Distance to the site's neighbours, maximum atomic spin moment and substitution energy of niobium-doped crystals

All values in the table are calculated. They cover the distance to the site's neighbours, maximum atomic spin moment and substitution energy of 12 niobium-doped crystals and come from r2SCAN runs in the unnamed plane-wave code.

```
crystal,crystal structure,defect,mean distance to neighbours (Å),max. spin moment of an atom (μB),substitution energy (eV)
SnSiO4,Cmmm,"Nb-doped, cell of 24 atoms",2.032,0.48,-2.409
Si3GeO8,Cmmm,"Nb-doped, cell of 48 atoms",1.986,0.46,-1.101
VO2,Pnma,"Nb-doped, cell of 24 atoms",1.997,1.17,-0.966
Co3Mo,P6_3/mmc,"Nb-doped, cell of 24 atoms",2.559,0.78,-0.632
Co3W,P6_3/mmc,"Nb-doped, cell of 24 atoms",2.558,0.68,-0.584
Ni,fcc,"Nb-doped, cell of 27 atoms",2.504,0.85,-0.442
GeTe,R3m,"Nb-doped, cell of 54 atoms",2.954,2.07,0.341
GaCuSe2,I-42d,"Nb-doped, cell of 40 atoms",2.532,1.32,0.910
Na2MoO4,spinel,"Nb-doped, cell of 56 atoms",1.856,0.20,1.085
BaTiS4,C2/c,"Nb-doped, cell of 48 atoms",2.492,0.47,1.388
ZrTiO4,C2/m,"Nb-doped, cell of 36 atoms",1.966,0.24,2.025
ZrO2,P4_2/nmc,"Nb-doped, cell of 24 atoms",2.004,0.46,3.317
```

Nb-doped GeTe has the largest maximum atomic spin moment in the table (2.07 μB), and Nb-doped Na2MoO4 the smallest maximum atomic spin moment (0.20 μB). The maximum atomic spin moment generally follows the distance to the site's neighbours: where one is larger, the other is usually larger. Compare Nb-doped Co3W and Nb-doped VO2: 2.558 Å against 1.997 Å for the distance to the site's neighbours, but 0.68 μB against 1.17 μB for the maximum atomic spin moment, so the maximum atomic spin moment of Nb-doped Co3W is smaller despite its larger distance to the site's neighbours. Likewise, Nb-doped Co3Mo has a larger distance to the site's neighbours than Nb-doped GaCuSe2 (2.559 Å and 2.532 Å respectively), although the maximum atomic spin moment of Nb-doped Co3Mo, 0.78 μB, is smaller than that of Nb-doped GaCuSe2, 1.32 μB. Nb-doped GaCuSe2 and Nb-doped BaTiS4 have nearly the same distance to the site's neighbours (2.532 Å and 2.492 Å) but clearly different maximum atomic spin moments (1.32 μB and 0.47 μB). Of the crystals listed, 6 contain oxygen. Their mean maximum atomic spin moment is 0.50 μB, compared with 1.03 μB for the rest.

The energies are for neutral defects, taking the pure elements as the source and sink of atoms.